Table of band gaps for crystals that contain sulfur

This entry collects the band gaps of 13 crystals that contain sulfur. The values are results of rSCAN calculations performed with GPAW. Before these calculations, the structures were relaxed with a different method, PBEsol. The mean atomic mass is not a result of the calculations. It follows directly from the chemical formula.

| crystal | mean atomic mass (u) | band gap (eV) |
|---|---|---|
| Pb2SeS (P3m1) | 131.4 | 1.391 |
| SnPbSeS (P4/mmm) | 109.2 | 0.000 |
| TaInSeS (Pmm2) | 101.7 | 0.000 |
| MgHg2SeS2 (I-4m2) | 94.8 | 0.701 |
| Sn2SeS (Pmm2) | 87.1 | 0.000 |
| Pd4Te3SeS4 (P1) | 84.6 | 0.489 |
| Y3AgTeSeS3 (P-6) | 75.3 | 1.904 |
| Zn3Se2S (Cmc2_1) | 64.4 | 2.245 |
| HfTiS4 (P-4m2) | 59.1 | 0.493 |
| ZnS (wurtzite) | 48.7 | 2.838 |
| GeS2 (I-42d) | 45.6 | 2.706 |
| Al2S3 (R-3c) | 30.0 | 2.875 |
| BeS (wurtzite) | 20.5 | 4.016 |

As a rule, the mean atomic mass and the band gap move in opposite directions in this table, although individual crystals may depart from this. An exception is found in Pb2SeS and Sn2SeS. The mean atomic mass of Pb2SeS is higher (131.4 u against 87.1 u), but its band gap, at 1.391 eV, is larger than that of Sn2SeS, at 0.000 eV. The 8 crystals that contain selenium have a mean band gap of 0.841 eV, while the remaining crystals have a mean of 2.586 eV.